Calculated values of lattice parameter c, mean nearest-neighbour distance and density across crystals of space group P6_3/mmc that contain antimony

For 6 crystals of space group P6_3/mmc that contain antimony, we calculated the lattice parameter c, mean nearest-neighbour distance and density with optB88-vdW, using CP2K 2026.2, and the results are collected in the table below. The mean atomic mass is included for reference and is obtained from the formula alone, not from the calculations.

| crystal | c (Å) | mean atomic mass (u) | mean nearest-neighbour distance (Å) | density (g/cm³) |
|---|---|---|---|---|
| Li3Sb | 8.349 | 35.6 | 2.71 | 2.975 |
| Na3Sb | 9.516 | 47.7 | 3.13 | 2.684 |
| Li2CuSb | 8.477 | 49.8 | 2.69 | 4.417 |
| K3Sb | 10.706 | 59.8 | 3.52 | 2.345 |
| BSb | 7.904 | 66.3 | 2.16 | 4.575 |
| Rb3Sb | 11.201 | 94.5 | 3.69 | 3.213 |

There is a broad tendency for the mean nearest-neighbour distance to be larger in crystals whose lattice parameter c is larger. The trend does not hold for Li2CuSb and Li3Sb. Although the lattice parameter c of Li2CuSb, 8.477 Å, is larger than that of Li3Sb, 8.349 Å, its mean nearest-neighbour distance is smaller, at 2.69 Å against 2.71 Å.